**Data memo: defect formation energy and outward shift of the neighbours of calcium vacancies**

For each of 13 calcium vacancies, the defect formation energy and outward shift of the neighbours were calculated with PBEsol using VASP and are given in the table below.

<table>
<tr><th>crystal</th><th>crystal structure</th><th>defect</th><th>defect formation energy (eV)</th><th>mean outward shift of neighbours (Å)</th></tr>
<tr><td>CaPd2</td><td>cubic Laves</td><td>Ca vacancy, cell of 23 atoms</td><td>0.3</td><td>-0.060</td></tr>
<tr><td>CaLi2</td><td>cubic Laves</td><td>Ca vacancy, cell of 23 atoms</td><td>0.9</td><td>0.006</td></tr>
<tr><td>SrCa3Mg8</td><td>P3m1</td><td>Ca vacancy (next to 4 Ca and 12 Mg), cell of 35 atoms</td><td>1.8</td><td>0.013</td></tr>
<tr><td>Ca3SiO</td><td>Imma</td><td>Ca vacancy (11-fold site), cell of 29 atoms</td><td>2.2</td><td>0.087</td></tr>
<tr><td>CaZn2Sb2</td><td>P-3m1</td><td>Ca vacancy, cell of 29 atoms</td><td>2.9</td><td>-0.126</td></tr>
<tr><td>CaRh2</td><td>cubic Laves</td><td>Ca vacancy, cell of 23 atoms</td><td>3.7</td><td>-0.024</td></tr>
<tr><td>CaZn2P2</td><td>C2/m</td><td>Ca vacancy, +1.5% biaxial strain in the (10-10) plane, cell of 29 atoms</td><td>4.3</td><td>0.005</td></tr>
<tr><td>Ca6SeSO4</td><td>P-3m1</td><td>Ca vacancy (next to 3 O and 3 S), cell of 35 atoms</td><td>5.4</td><td>0.104</td></tr>
<tr><td>CaPd3O4</td><td>Pm-3n</td><td>Ca vacancy, cell of 31 atoms</td><td>6.3</td><td>0.106</td></tr>
<tr><td>CaCdO2</td><td>P-4m2</td><td>Ca vacancy, cell of 31 atoms</td><td>9.1</td><td>0.282</td></tr>
<tr><td>Ca3P2O8</td><td>R-3m</td><td>Ca vacancy (10-fold site), cell of 51 atoms</td><td>9.2</td><td>0.098</td></tr>
<tr><td>CaLi2SiO4</td><td>I-42m</td><td>Ca vacancy, cell of 31 atoms</td><td>9.3</td><td>0.109</td></tr>
<tr><td>CaPbF4</td><td>R-3m</td><td>Ca vacancy, −1% biaxial strain in the (0001) plane, cell of 23 atoms</td><td>10.0</td><td>0.418</td></tr>
</table>

As a rule, the defect formation energy is higher for the crystals whose outward shift of the neighbours is larger. The tendency does not hold for the Ca vacancy in CaLi2 and the Ca vacancy in CaZn2Sb2. Although the Ca vacancy in CaLi2 has the larger outward shift of the neighbours, 0.006 Å against -0.126 Å, its defect formation energy of 0.9 eV is lower than the 2.9 eV of the Ca vacancy in CaZn2Sb2. The outward shift of the neighbours ranges from -0.126 Å for the Ca vacancy in CaZn2Sb2 to 0.418 Å for the Ca vacancy in CaPbF4. Defect energies are for neutral defects, with atoms exchanged with the pure elements.